## Films with (11-20) faces that contain selenium: calculated band gap and mean nearest-neighbour distance

This table contains 9 films with (11-20) faces that contain selenium. Their band gap and mean nearest-neighbour distance were computed in GPAW with PBEsol.

| crystal | crystal structure | film | band gap (eV) | mean nearest-neighbour distance (Å) |
|---|---|---|---|---|
| Sn2PbSe3(11-20) | P-3m1 | 4.2 Å | 1.2 | 2.7475 |
| AlInSe3(11-20) | R3c | 6.6 Å | 0.7 | 2.4704 |
| TlAgSe2(11-20) | R3m | 4.3 Å | 1.0 | 2.5569 |
| Fe2TeSe(11-20) | P-6m2 | 5.8 Å | 0.0 | 2.3816 |
| Y2SeC(11-20) | R-3m | 3.7 Å | 1.1 | 2.3585 |
| GeSnTeSe(11-20) | R3m | 6.3 Å | 0.3 | 2.6372 |
| Pb3Se2S(11-20) | P-3m1 | 4.3 Å | 1.6 | 2.7512 |
| MnZnSe2(11-20) | P3m1 | 4.0 Å | 0.9 | 2.3946 |
| Sn3Te2Se(11-20) | P-3m1 | 6.6 Å | 0.0 | 2.9662 |

The mean nearest-neighbour distance does not follow the band gap in any clear way here. For the 3 entries that contain tellurium, the mean band gap comes to 0.1 eV. The other entries give a mean of 1.1 eV.